What follows is a table of 8 crystals of space group P4/mmm together with their net spin moment per atom and density of states near the Fermi level, each value calculated with LDA in Quantum ESPRESSO. The geometries entering the workflow had already been relaxed using r2SCAN, not the method of the property calculations.

```
crystal	net moment per atom (μB)	DOS within 0.2 eV of the Fermi level (states/eV per atom)
Ba2NbFeO6	0.4	0.26
MnAl2	0.4	0.68
TiAlCu2	0.0	0.86
TiAlAg2	0.0	0.86
MnIn2	0.9	0.88
Mn5Al4Ga	1.0	1.16
MnCoPd6	0.9	1.31
MnCoPt6	0.9	1.37
```

Among all entries, MnCoPt6 shows the highest density of states near the Fermi level and Ba2NbFeO6 the lowest density of states near the Fermi level, with values of 1.37 states/eV per atom and 0.26 states/eV per atom respectively. In general, a higher density of states near the Fermi level goes along with a larger net spin moment per atom in these crystals, with some exceptions. Not every pair fits the tendency. The density of states near the Fermi level of TiAlCu2 (0.86 states/eV per atom) is higher than that of Ba2NbFeO6 (0.26 states/eV per atom), but the net spin moment per atom of TiAlCu2, 0.0 μB, is smaller than the 0.4 μB found for Ba2NbFeO6. Averaged over the 5 crystals that contain manganese, the density of states near the Fermi level is 1.08 states/eV per atom. For the rest of the table the mean is 0.66 states/eV per atom.